## Electron affinity, ionisation energy and band gap of films with (010) faces

For 14 films with (010) faces, the table gives electron affinity, ionisation energy and band gap. The values come from PW91 calculations run in GPAW. The calculations start from structures already relaxed with PBE.

| crystal | crystal structure | film | electron affinity (eV) | ionisation energy (eV) | band gap (eV) |
|---|---|---|---|---|---|
| MgBe3O4(010) | Cm | 5.7 Å | 2.0 | 6.1 | 4.03 |
| MgHf2O5(010) | Cmcm | 10.4 Å | 3.7 | 7.3 | 3.61 |
| Mg2TeS(010) | Cm | 8.7 Å | 3.5 | 5.8 | 2.35 |
| ZnCd3Te2Se2(010) | Cm | 4.4 Å | 3.4 | 5.6 | 2.19 |
| MgZnCd2Te4(010) | Cm | 9.2 Å | 3.8 | 5.5 | 1.71 |
| Sb4Te3S3(010) | C2/m | 4.1 Å | 3.4 | 5.0 | 1.58 |
| ZnCd2SeS2(010) | Imm2 | 6.2 Å | 4.2 | 5.7 | 1.55 |
| K6Au6Ge3Se8S4(010) | – | 10 Å, S at the surface | 3.6 | 5.1 | 1.50 |
| Al2GaAs3(010) | – | 12 Å, As at the surface | 4.1 | 5.2 | 1.09 |
| AlGaInAs3(010) | – | 10 Å, As at the surface | 4.2 | 5.0 | 0.82 |
| Ge2SnTe2S(010) | Cm | 8.4 Å | 4.0 | 4.8 | 0.80 |
| GeSn2Te2Se(010) | P2_1/m | 8.7 Å | 3.8 | 4.5 | 0.65 |
| Si3Ge4SnPbC(010) | Cm | 3.9 Å | 4.2 | 4.8 | 0.59 |
| Al5Ga5In5Sb6As9(010) | – | 10 Å, Sb at the surface | 4.1 | 4.4 | 0.29 |

Crystals with a larger band gap mostly have a higher ionisation energy as well. The trend does not hold for Sb4Te3S3(010) and Al2GaAs3(010). Although the band gap of Sb4Te3S3(010) is larger (1.58 eV versus 1.09 eV), its ionisation energy is lower (5.0 eV versus 5.2 eV). Of all entries, MgBe3O4(010) has the largest band gap (4.03 eV) and Al5Ga5In5Sb6As9(010) the smallest (0.29 eV).